### Comparing electron affinity, ionisation energy and band gap among films with (11-20) faces

For 17 films with (11-20) faces, we collect here the electron affinity, ionisation energy and band gap as calculated with r2SCAN+rVV10 using VASP. We used crystal structures relaxed earlier with r2SCAN.

```
crystal          crystal structure             film  electron affinity (eV)  ionisation energy (eV)  band gap (eV)
CsClO3(11-20)                  R3m           12.7 Å                   0.817                   6.637            5.8
MgSiN2(11-20)                 R-3m            8.5 Å                   1.981                   4.856            2.9
AlBN2(11-20)                  P3m1           10.0 Å                   2.212                   5.251            3.0
SiSn(11-20)               wurtzite  4.2 Å, H-capped                   2.646                   5.596            3.0
MgSiO3(11-20)                  R3c            7.3 Å                   2.652                   6.942            4.3
MgTe(11-20)               wurtzite           13.7 Å                   2.938                   6.166            3.2
Na2PdC2(11-20)               P-3m1            8.9 Å                   2.968                   3.783            0.8
Ge3Sn(11-20)                   R3m  4.2 Å, H-capped                   3.095                   5.035            1.9
MgZn4S5(11-20)                 R3m            5.8 Å                   3.145                   6.346            3.2
MgZnO2(11-20)                 P3m1            9.8 Å                   3.322                   5.857            2.5
SiGeSn(11-20)                 P3m1  8.3 Å, H-capped                   3.356                   4.637            1.3
Al3SbAs2(11-20)               P3m1            4.1 Å                   3.643                   5.753            2.1
GaAlAs2(11-20)                 R3m            4.0 Å                   3.651                   5.714            2.1
AlInAs2(11-20)                 R3m            8.4 Å                   3.929                   5.456            1.5
AlBSbN(11-20)                 P3m1            6.8 Å                   3.952                   4.544            0.6
InBP2(11-20)                   R3m            3.6 Å                   4.127                   5.542            1.4
Al2SbAs(11-20)                 R3m            6.3 Å                   4.972                   5.340            0.4
```

The largest band gap in the table belongs to CsClO3(11-20) (5.8 eV), and the smallest to Al2SbAs(11-20) (0.4 eV). Looking down the table, the crystals with a higher ionisation energy mostly show a larger band gap as well. Still, there are departures from the trend, such as InBP2(11-20) and MgSiN2(11-20). Here InBP2(11-20) has the higher ionisation energy, at 5.542 eV against 4.856 eV, while its band gap is smaller, at 1.4 eV against 2.9 eV.